**Maximum atomic spin moment, work function and mean nearest-neighbour distance of films that contain nickel**

What we had here were 6 films that contain nickel, and for each of them we calculated the maximum atomic spin moment, work function and mean nearest-neighbour distance with PBEsol, using SIESTA 5.4.2.

| crystal | crystal structure | film | max. spin moment of an atom (μB) | work function (eV) | mean nearest-neighbour distance (Å) |
|---|---|---|---|---|---|
| FeNi2Pt(110) | Pmmm | 8.4 Å | 3.09 | 5.01 | 2.47 |
| FeNi(101) | P4/mmm | 12.1 Å | 2.85 | 4.76 | 2.44 |
| Ni2Pt(010) | P2_1/m | 4.0 Å | 0.91 | 4.53 | 2.41 |
| NiCu(11-20) | R-3m | 3.8 Å | 0.66 | 4.23 | 2.38 |
| Co4Ni(001) | C2/m | 10.5 Å | 1.87 | 4.22 | 2.40 |
| FeCoNi(11-20) | P3m1 | 3.7 Å | 2.96 | 3.96 | 2.32 |

For work function, the range ran from 3.96 eV for FeCoNi(11-20) up to 5.01 eV for FeNi2Pt(110). When we lined up work function against mean nearest-neighbour distance, the crystals with a larger work function mostly had a larger mean nearest-neighbour distance too, though not in every case. An exception we marked was NiCu(11-20). Its work function of 4.23 eV was larger than the 4.22 eV of Co4Ni(001), but its mean nearest-neighbour distance of 2.38 Å came out smaller than the 2.40 Å of Co4Ni(001).